The table lists the net spin moment per atom, density of states near the Fermi level and degree of spin polarisation near the Fermi level of 7 crystals that contain vanadium, calculated with LAK in VASP 6.6.1. We relax all structures with PBE before these calculations.

```
crystal,structure,net moment per atom (μB),DOS within 0.2 eV of the Fermi level (states/eV per atom),degree of spin polarisation (%)
VNi3N,Pm-3m,0.501,0.878,20.96
VAl3N,Pm-3m,0.203,0.694,97.81
HfVO4,I-4m2,0.167,0.612,100.00
TiVO4,I-4m2,0.167,0.564,100.00
VCo3N,Pm-3m,1.248,0.492,41.40
ZrVN2,P4/mmm,0.547,0.348,47.71
VMoO5,Amm2,0.121,0.200,72.90
```

A larger net spin moment per atom usually goes with a lower degree of spin polarisation near the Fermi level in this set. The trend fails for HfVO4 against VMoO5: HfVO4 leads in net spin moment per atom (0.167 μB against 0.121 μB), but its degree of spin polarisation near the Fermi level is higher (100.00 % against 72.90 %). The mean net spin moment per atom is 0.152 μB over the 3 crystals that contain oxygen and 0.625 μB over the others. VCo3N has the largest net spin moment per atom in the table, at 1.248 μB, and VMoO5 the smallest, at 0.121 μB.